Shear modulus, mean nearest-neighbour distance and elastic constant C12 of crystals that contain fluorine: calculated values

This table gives calculated values of the shear modulus, mean nearest-neighbour distance and elastic constant C12 for 9 crystals that contain fluorine. The calculations used BLYP and were carried out in SIESTA 5.4.2.

```
crystal   structure  shear modulus (GPa)  mean nearest-neighbour distance (Å)  C12 (GPa)
Cs2IF        P4/mbm                    4                                 3.18        7.3
CsRbGeF6      F-43m                    4                                 2.17       10.0
YF3       ReO3 type                   31                                 2.20       12.4
CsRbSiF6      F-43m                    6                                 2.07       13.4
ScF3      ReO3 type                   37                                 2.04       14.0
InF3      ReO3 type                   33                                 2.11       18.9
MgF2       fluorite                   48                                 2.18       35.4
CaF2       fluorite                   36                                 2.41       36.9
SrF2       fluorite                   32                                 2.56       42.2
```

The elastic constant C12 ranges from 7.3 GPa for Cs2IF to 42.2 GPa for SrF2. A higher elastic constant C12 is, for the most part, accompanied by a higher shear modulus. One deviation concerns SrF2 and ScF3. The elastic constant C12 is higher for SrF2, at 42.2 GPa against 14.0 GPa, but the shear modulus of SrF2, 32 GPa, is lower than that of ScF3, 37 GPa. For the crystals MgF2 35.4 GPa, CaF2 36.9 GPa, SrF2 42.2 GPa, related by substitution of one element down a group of the periodic table, each step brings an increase in the elastic constant C12. On average, the elastic constant C12 is 10.2 GPa for the 3 crystals that contain caesium and 26.6 GPa for the others.